Calculated density of states near the Fermi level, defect formation energy, outward shift of the neighbours and maximum shift of a host atom for point defects in crystals that contain nickel

For 11 point defects in crystals that contain nickel, PBEsol calculations in VASP 6.6.1 yield the density of states near the Fermi level, defect formation energy, outward shift of the neighbours and maximum shift of a host atom shown in the table.

| crystal | crystal structure | defect | DOS within 0.4 eV of the Fermi level (states/eV per atom) | defect formation energy (eV) | mean outward shift of neighbours (Å) | max. shift of a host atom (Å) |
|---|---|---|---|---|---|---|
| LaNi2Si | R-3m | La vacancy, cell of 31 atoms | 0.7 | 3.7 | -0.011 | 0.2 |
| Al6CoNi2Ru3 | P-3m1 | Ru vacancy (site 2 of 2), cell of 35 atoms | 0.3 | 1.3 | -0.084 | 0.1 |
| NiPtSi2 | P4mm | Pt vacancy, cell of 31 atoms | 0.3 | 1.9 | -0.072 | 0.1 |
| AlCoNi | P3m1 | Ni vacancy, cell of 26 atoms | 1.0 | 1.9 | -0.017 | 0.1 |
| Mg2GaNi3 | R-3m | Ga vacancy, cell of 23 atoms | 0.7 | 2.8 | -0.021 | 0.1 |
| Al2Ni | I4/mmm | Ni vacancy, cell of 26 atoms | 0.3 | 1.8 | -0.017 | 0.1 |
| Ni2Pd | P-3m1 | Pd vacancy, cell of 26 atoms | 1.5 | 1.6 | -0.043 | 0.1 |
| TiNiSi4 | R-3m | Si-on-Ti antisite, cell of 24 atoms | 0.4 | 3.2 | -0.014 | 0.1 |
| NiCu | R-3m | Cu vacancy, cell of 31 atoms | 1.3 | 1.5 | -0.035 | 0.0 |
| ZrNi2 | cubic Laves | Ni vacancy, cell of 23 atoms | 1.1 | 2.6 | -0.033 | 0.0 |
| CoNiSi4 | R-3m | Si vacancy (10-fold site), cell of 23 atoms | 0.3 | 2.5 | -0.003 | 0.0 |

Crystals with a larger outward shift of the neighbours mostly have a higher defect formation energy as well. The Ni vacancy in AlCoNi and the Ni vacancy in ZrNi2 go the other way. The Ni vacancy in AlCoNi has the larger outward shift of the neighbours, -0.017 Å against -0.033 Å, and still its defect formation energy is lower, 1.9 eV against 2.6 eV.

The tendency also fails for the Cu vacancy in NiCu relative to the Pt vacancy in NiPtSi2. The outward shift of the neighbours of the Cu vacancy in NiCu is larger, at -0.035 Å against -0.072 Å, but its defect formation energy is lower, at 1.5 eV against 1.9 eV. At -0.003 Å, the outward shift of the neighbours of the Si vacancy in CoNiSi4 is the largest in the set. The Ru vacancy in Al6CoNi2Ru3 has the smallest, -0.084 Å. Defect energies refer to neutral defects, with atoms exchanged with the pure elements.